For 9 crystals that contain oxygen, refractive index, static permittivity and band gap were calculated with r2SCAN, using the unnamed code. The table gives the results.

| crystal | long-wavelength refractive index | static relative permittivity | band gap (eV) |
|---|---|---|---|
| BeTeO4 (I-4) | 1.691 | 5 | 3.507 |
| AlI3O9 (P6_3) | 1.941 | 8 | 3.997 |
| LiO (P6_3/mmc) | 1.696 | 9 | 2.831 |
| KTaO2 (P6_3/mmc) | 2.694 | 11 | 1.534 |
| Sc2SiSnO7 (Cm) | 1.866 | 11 | 4.716 |
| CdTiO3 (R-3) | 2.275 | 21 | 3.520 |
| HfO2 (Pbcn) | 2.094 | 22 | 5.293 |
| ThZr2O6 (P-31m) | 2.083 | 25 | 4.678 |
| BaTe2O6 (Cmcm) | 2.039 | 27 | 2.516 |

Of all entries, HfO2 shows the largest band gap (5.293 eV) and KTaO2 the smallest (1.534 eV). In this table, band gap and static permittivity show no clear relation. The band gap of BeTeO4 (3.507 eV) hardly differs from that of CdTiO3 (3.520 eV). Their static permittivity, at 5 and 21, differs a good deal.